# Calculated maximum atomic spin moment, density and mean nearest-neighbour distance for crystals that contain oxygen

I ran PBE calculations in Quantum ESPRESSO 7.5 on 15 crystals that contain oxygen, and the table below collects their maximum atomic spin moment, density and mean nearest-neighbour distance.

| crystal | structure | max. spin moment of an atom (μB) | density (g/cm³) | mean nearest-neighbour distance (Å) |
|---|---|---|---|---|
| ScFeO3 | R32 | 3.82 | 4.4 | 2.0287 |
| HfMnFe4O8 | F-43m | 3.79 | 6.0 | 2.0139 |
| Mn3Cu2O5 | R-3m | 3.78 | 6.0 | 2.1322 |
| YFeO3 | R-3c | 3.59 | 5.6 | 2.0469 |
| GeFe2O4 | spinel | 3.44 | 5.5 | 1.8951 |
| HfFe2O4 | spinel | 3.43 | 7.0 | 2.0198 |
| Fe2NiO3 | I4/mmm | 3.39 | 6.3 | 2.0770 |
| CoRePb2O6 | I4/m | 2.38 | 9.8 | 2.0846 |
| SrCaRu2O6 | Fm-3m | 0.95 | 5.8 | 2.1340 |
| Li4CoCuO4 | P2/m | 0.92 | 3.7 | 1.9416 |
| K4IrRuO6 | C2 | 0.74 | 5.2 | 2.2197 |
| LuTiB2O6 | R-3 | 0.72 | 5.5 | 1.5381 |
| Ti3VO8 | C222 | 0.72 | 3.9 | 1.9318 |
| La3Al2RuO9 | P4/mmm | 0.46 | 6.8 | 2.0759 |
| YTiO3 | P6_3/mmc | 0.29 | 4.7 | 2.0574 |

The density does not follow the maximum atomic spin moment in any clear way here. The crystals that contain iron, 6 in number, average 3.58 μB in maximum atomic spin moment, while the rest average 1.22 μB.

As is usual for PBE, volumes come out slightly large and densities slightly low.